### Effective electron mass and band gap for a set of crystals that contain magnesium

The following table presents calculated values of the effective electron mass and band gap for 11 crystals that contain magnesium. The calculations were performed in the unnamed plane-wave code with r2SCAN+rVV10. Structural relaxation had been carried out beforehand with PBEsol, and the resulting structures were used without further change. The mean atomic mass listed in the table is not a result of the calculations but follows directly from the chemical formula.

| crystal | structure | electron mass (mₑ) | band gap (eV) | mean atomic mass (u) |
|---|---|---|---|---|
| Mg4Cd4TeSe3S4 | Imm2 | 0.198 | 1.7 | 65.0 |
| Mg2MnS3 | I-4m2 | 0.781 | 2.9 | 33.3 |
| Mg4ZnO5 | C2/m | 0.345 | 4.3 | 24.3 |
| Mg4Cd4Te3SeS4 | Imm2 | 0.199 | 1.4 | 71.1 |
| MgCoO2 | Pmn2_1 | 0.323 | 0.9 | 28.8 |
| MgCdSeS | Pmm2 | 0.197 | 2.2 | 61.9 |
| MgTiGeO5 | Amm2 | 1.121 | 3.2 | 28.1 |
| Mg2ZnHgS4 | Cm | 0.406 | 1.6 | 55.4 |
| Mg2Cd2TeSeS2 | Cmm2 | 0.203 | 1.7 | 68.0 |
| MgCdTeS | Pmm2 | 0.198 | 1.6 | 74.1 |
| Mg6SnO7 | R-3m | 0.651 | 0.4 | 26.9 |

In most cases, a higher mean atomic mass is accompanied by a smaller effective electron mass. Compared with Mg4ZnO5, Mg2MnS3 has the higher mean atomic mass (33.3 u against 24.3 u) and nevertheless the larger effective electron mass (0.781 mₑ against 0.345 mₑ), contrary to the tendency. A further exception is found for Mg4Cd4Te3SeS4 and MgCdSeS. Although Mg4Cd4Te3SeS4 has the higher mean atomic mass (71.1 u against 61.9 u), its effective electron mass of 0.199 mₑ is larger than that of MgCdSeS, which is 0.197 mₑ. The effective electron mass ranges from 0.197 mₑ for MgCdSeS to 1.121 mₑ for MgTiGeO5. Averaged over the 5 crystals that contain cadmium, the effective electron mass is 0.199 mₑ. For the others, the mean is 0.605 mₑ.